## A table of bulk modulus and Young's modulus for crystals of space group I4/mmm

The following table gives 20 crystals of space group I4/mmm together with their bulk modulus and Young's modulus, as obtained from MACE-MPA-0 calculations run in MACE 0.3.16. Do not mistake the mean atomic mass for a computed property, because it comes straight from the formula of each crystal.

```
crystal      bulk modulus (GPa)  mean atomic mass (u)  Young's modulus (GPa)
Na5Ag3O4                  40.85                    42                   63.3
In4Ag3                    41.53                   112                   16.5
Cd5Se4O                   55.24                    89                   66.1
Mg3Pb2As2O2               59.65                    74                   79.4
CaC2                      64.76                    21                   58.3
ScCu2PS2                  73.64                    45                   51.1
Lu5YAl2N2                 94.01                   105                  179.4
La2AsO2                   95.97                    77                   96.7
Al8CoCu2Ru               113.88                    42                  154.2
Zn2AlCu5                 117.55                    59                  107.0
Li2Ta2CdO7               118.05                    50                  166.4
ZnCd4O5                  126.03                    60                  119.4
Ni3PtSi4Ge4              131.77                    65                   95.8
Co4PdSi10                175.97                    42                  147.0
Ru2MoSi6                 194.65                    52                  222.1
HfCo2Pt2                 198.91                   137                   99.1
Ta8Pd                    215.04                   173                  143.4
MnFePt6                  244.19                   160                  249.4
HfTiTa2O8                260.26                    60                  202.8
ZrTa2N3                  341.66                    83                  295.7
```

A higher bulk modulus and a higher Young's modulus tend to go together in these crystals, even if not every crystal fits the pattern. Look at HfCo2Pt2 and Lu5YAl2N2 to see that the rule is not strict: HfCo2Pt2 has a higher bulk modulus (198.91 GPa against 94.01 GPa), but a lower Young's modulus (99.1 GPa against 179.4 GPa). Averaged over the 4 crystals that contain tantalum, the bulk modulus is 233.75 GPa. For the remaining crystals the average is 114.29 GPa.